## Work function and mean nearest-neighbour distance in a set of films with (11-20) faces

We list 14 films with (11-20) faces in the table below. Each row shows the work function and mean nearest-neighbour distance of one crystal. These values were computed with PBEsol in GPAW.

```
crystal            crystal structure                     film  work function (eV)  mean nearest-neighbour distance (Å)
BaSi2(11-20)               CdI2 type                   10.1 Å               3.151                               2.7163
PtRh(11-20)                     R-3m                    5.5 Å               5.175                               2.6053
BaCa2Si6(11-20)                    –  12 Å, Ba at the surface               3.038                               2.5941
SrSi2(11-20)                    R-3m                    7.8 Å               2.955                               2.5648
PdTeSe(11-20)                   P3m1                    9.7 Å               4.630                               2.5053
Ga2AsP(11-20)                    R3m                    6.0 Å               4.858                               2.3596
CoNiSi4(11-20)                  R-3m                    7.5 Å               5.037                               2.3055
Hf3Nb2W5C5(11-20)                  –   8 Å, Nb at the surface               3.764                               2.0972
YB2(11-20)                         –   12 Å, Y at the surface               2.974                               2.0594
TiWC(11-20)                     P3m1                    7.5 Å               3.709                               2.0526
Si2GeC(11-20)                    R3m                    5.1 Å               4.873                               1.9977
Si4Ge2SnC3(11-20)               P3m1                    5.2 Å               4.683                               1.9796
NbMoB4(11-20)                 P6/mmm                    7.7 Å               4.987                               1.9564
SiPbC2(11-20)                    R3m                   10.2 Å               4.577                               1.9539
```

No crystal in the table has a work function above that of PtRh(11-20), which is 5.175 eV. None has a work function below that of SrSi2(11-20), which is 2.955 eV. Sorting these crystals by mean nearest-neighbour distance gives no clear pattern in the work function. In mean nearest-neighbour distance, PtRh(11-20) and BaCa2Si6(11-20) hardly differ (2.6053 Å and 2.5941 Å). In work function they differ clearly (5.175 eV and 3.038 eV).